## Calculated minimum direct gaps of crystals that contain cadmium

For 12 crystals that contain cadmium, I calculated the minimum direct gaps with r2SCAN+D4 as implemented in VASP 6.6.1. The results are collected in the following table. Before these calculations, I relaxed all structures with PBEsol. I derived the mean atomic mass from the chemical formula, not from the calculations.

| crystal | minimum direct gap (eV) | mean atomic mass (u) |
|---|---|---|
| MgZnCd2O4 (Amm2) | 0.8 | 47 |
| Mg2CdO3 (C2/m) | 3.0 | 35 |
| Mg2ZnCdO4 (P4mm) | 2.8 | 36 |
| Cd3Se3O10 (P2_1) | 3.8 | 46 |
| MgCd2TeS2 (P3m1) | 0.6 | 73 |
| Mg3CdSe2S2 (Cmm2) | 2.8 | 51 |
| Cd3Te2Se (C2) | 0.7 | 112 |
| Zn2Cd3Se2S3 (Cm) | 1.6 | 72 |
| Cd4HgSe5 (R3m) | 0.5 | 105 |
| Cd3Te3O10 (P2_1) | 2.6 | 55 |
| Cd5TeSe4 (I-4m2) | 0.9 | 101 |
| CdTe (wurtzite) | 1.3 | 120 |

Cd3Se3O10 has the largest minimum direct gap in the table, at 3.8 eV, while the smallest minimum direct gap, 0.5 eV, belongs to Cd4HgSe5. As a rule, though with some exceptions, I find a smaller minimum direct gap for crystals whose mean atomic mass is higher. For CdTe and MgCd2TeS2, the trend is reversed: CdTe has the higher mean atomic mass of the two (120 u and 73 u), but the minimum direct gap of CdTe (1.3 eV) is larger than that of MgCd2TeS2 (0.6 eV). The comparison of Zn2Cd3Se2S3 with MgZnCd2O4 gives another exception. The mean atomic mass of Zn2Cd3Se2S3, 72 u, is higher than the 47 u of MgZnCd2O4, whereas the minimum direct gap of Zn2Cd3Se2S3, 1.6 eV, is larger than the 0.8 eV of MgZnCd2O4.